Calculated density and volume per atom for crystals that contain selenium

Calculated here with PBEsol in VASP: density and volume per atom of 9 crystals that contain selenium, one row per crystal. The mean atomic mass follows from the formula alone and is not an output of the runs.

```
crystal       structure  mean atomic mass (u)  density (g/cm³)  volume per atom (Å³)
CaSe             I4/mmm                  59.5             3.83                 25.83
GaCuSe2           P-4m2                  72.8             5.61                 21.54
Cu3AsSe4          I-42m                  72.7             5.74                 21.04
GaIn3Cu4Se8          C2                  81.3             5.75                 23.48
As2Se              Ima2                  76.3             5.79                 21.86
InSe          rock salt                  96.9             6.57                 24.50
SnSe2            P6/mmm                  92.2             6.71                 22.81
In3Se        Cu3Au type                 105.9             6.89                 25.51
PtSeS              P3m1                 102.0             9.15                 18.52
```

Plotted against each other, density and volume per atom scatter without a clear trend in this set. The density follows from dividing the mean atomic mass by the volume per atom. Using u and Å³, multiply by 1.6605 to get g/cm³.